The table lists the lattice parameter a, formation energy and band gap of 9 crystals with the spinel structure, calculated with PBE in the unnamed plane-wave code.

| crystal | a (Å) | formation energy (eV/atom) | band gap (eV) |
|---|---|---|---|
| LiTi2S4 | 10.1623 | -1.379 | 0.0 |
| Ti2CuS4 | 10.0170 | -1.178 | 0.0 |
| Co2SiO4 | 8.1598 | -1.513 | 0.0 |
| Cu2SnO4 | 8.6998 | -0.799 | 0.0 |
| AlCd2O4 | 8.9386 | -1.448 | 0.0 |
| AlPt2O4 | 8.7373 | -0.667 | 0.0 |
| Cr2CdS4 | 10.3108 | -0.721 | 0.5 |
| Al2CdS4 | 10.3669 | -0.973 | 2.5 |
| ZnAl2S4 | 10.0879 | -1.033 | 2.5 |

Crystals with a larger lattice parameter a mostly have a larger band gap as well. The tendency does not hold for Cr2CdS4 and ZnAl2S4. Although the lattice parameter a of Cr2CdS4, 10.3108 Å, is larger than that of ZnAl2S4, 10.0879 Å, its band gap of 0.5 eV is smaller than the 2.5 eV of ZnAl2S4. Cr2CdS4 and Al2CdS4 have nearly the same lattice parameter a, 10.3108 Å and 10.3669 Å, but clearly different band gaps, 0.5 eV and 2.5 eV. Al2CdS4 has the largest lattice parameter a, 10.3669 Å, while Co2SiO4 has the smallest, 8.1598 Å. Splitting the table gives a mean lattice parameter a of 10.1890 Å for the 5 crystals that contain sulfur and 8.6339 Å for all others.